I ran r2SCAN calculations in VASP 6.6.1 for 11 crystals that contain platinum, and the table collects the resulting volume per atom, density and formation energy.

```
crystal             volume per atom (Å³)  density (g/cm³)  formation energy (eV/atom)
PtPb3P2 (P1)                      25.624              9.5                      -0.074
LuPt5 (P6/mmm)                    17.865             17.8                      -0.673
Pt2BrN (P-4m2)                    16.738             12.0                       0.404
TaPt2W5 (P-4m2)                   16.010             19.3                      -0.046
Pd2Pt2SiGe3 (I4mm)                15.552             11.3                      -0.398
Cu3Pt2 (P-3m1)                    15.035             12.8                       0.086
Ni2PdPtSi2Ge2 (Pm)                14.145              9.1                      -0.436
FePt (P4/mmm)                     13.898             15.0                      -0.313
CuPt (P3m1)                       13.658             15.7                      -0.125
BeGaPt2 (Heusler)                 13.271             14.7                      -0.559
Ni6PtSn (P4/mmm)                  12.242             11.3                      -0.098
```

If I sort the table by volume per atom, PtPb3P2 comes out on top at 25.624 Å³ and Ni6PtSn at the bottom at 12.242 Å³. In this table I find no clear connection between the volume per atom and the formation energy.